Calculated energy above the bulk, mean nearest-neighbour distance, maximum atomic spin moment and band gap for single layers that contain oxygen

Using VASP and rev-vdW-DF2, we determined the energy above the bulk, mean nearest-neighbour distance, maximum atomic spin moment and band gap of 11 single layers that contain oxygen. The table summarizes these results.

| crystal | energy above the bulk (J/m²) | mean nearest-neighbour distance (Å) | max. spin moment of an atom (μB) | band gap (eV) |
|---|---|---|---|---|
| NiSnCl2O2 | 0.33 | 2.1836 | 1.502 | 0.000 |
| Cr3InCl4O4 | 0.21 | 2.1204 | 2.850 | 0.966 |
| VCrCl2O2 | 0.22 | 2.0911 | 2.880 | 0.000 |
| VClO | 0.22 | 2.0831 | 1.871 | 0.000 |
| Cr3AlCl4O4 | 0.22 | 2.0729 | 2.826 | 0.885 |
| CrAlCl2O2 | 0.22 | 2.0628 | 2.808 | 1.052 |
| CuSn3O4 | 0.32 | 2.0576 | 0.276 | 0.000 |
| CoO2 | 0.36 | 1.8678 | 0.754 | 0.000 |
| V2NiO6 | 0.26 | 1.7307 | 1.463 | 0.920 |
| NiPO3 | 0.36 | 1.6775 | 1.547 | 0.894 |
| NiCl2O8 | 0.14 | 1.5122 | 1.583 | 1.469 |

A larger maximum atomic spin moment was, as a rule, accompanied by a lower energy above the bulk. The tendency did not hold for VCrCl2O2 compared with NiCl2O8: with a larger maximum atomic spin moment (2.880 μB against 1.583 μB), VCrCl2O2 had a higher energy above the bulk, 0.22 J/m² against 0.14 J/m². The mean maximum atomic spin moment was 2.841 μB among the 4 crystals that contain chromium and 1.285 μB among the others. The maximum atomic spin moment ranged from 0.276 μB for CuSn3O4 to 2.880 μB for VCrCl2O2.